## Formation energy and lattice parameter c of crystals of space group P312 that contain sulfur

Using PBEsol as implemented in VASP, the formation energy and lattice parameter c of 6 crystals of space group P312 that contain sulfur were calculated. The results are shown below.

```
crystal    formation energy (eV/atom)   c (Å)
KNiS6I                          0.078  7.4531
Li2FeP2S6                      −0.606  6.4652
KPdS6I                          0.117  7.3866
KPtS6I                          0.047  7.3993
SrMnSO6                        −1.880  5.3233
SrBiAsS6                       −0.303  6.4280
```

The lattice parameter c and the formation energy tend to rise together: a larger lattice parameter c usually comes with a higher formation energy. For KNiS6I (lattice parameter c 7.4531 Å, formation energy 0.078 eV/atom) and KPdS6I (lattice parameter c 7.3866 Å, formation energy 0.117 eV/atom), the tendency fails: the larger lattice parameter c belongs to KNiS6I, yet its formation energy is lower. Of all entries, SrMnSO6 has the smallest lattice parameter c at 5.3233 Å, and KNiS6I the largest at 7.4531 Å. Among the 3 crystals that contain potassium, the lattice parameter c averages 7.4130 Å, while the others average 6.0722 Å.